**Computed values of work function, density of states near the Fermi level and net spin moment per atom for films that contain chromium**

The table lists the work function, density of states near the Fermi level and net spin moment per atom of 6 films that contain chromium, as calculated with LDA in CP2K 2026.2. The geometries used here come from a relaxation carried out beforehand with PBE.

```
crystal,crystal structure,film,work function (eV),DOS within 0.2 eV of the Fermi level (states/eV per atom),net moment per atom (μB)
CrNiTe2(11-20),–,"8 Å, Te at the surface",4.745,0.8,0.68
CrS2(110),I-42d,7.2 Å,5.592,0.4,0.67
MnCrTe2(11-20),P-3m1,8.4 Å,4.425,0.6,2.00
CrGeTe2(10-10),P-3m1,7.2 Å,4.543,0.3,0.99
CrSb(10-10),NiAs type,10.4 Å,5.035,0.5,1.48
MnCr2Te6(001),–,"8 Å, Cr at the surface",5.117,0.6,0.81
```

Of all crystals listed, MnCrTe2(11-20) has the largest net spin moment per atom (2.00 μB), while CrS2(110) has the smallest (0.67 μB). Crystals with a larger work function tend to have a smaller net spin moment per atom. The tendency does not hold for every pair. For CrSb(10-10), the work function is larger than for CrNiTe2(11-20) (5.035 eV and 4.745 eV), but the net spin moment per atom is larger (1.48 μB and 0.68 μB).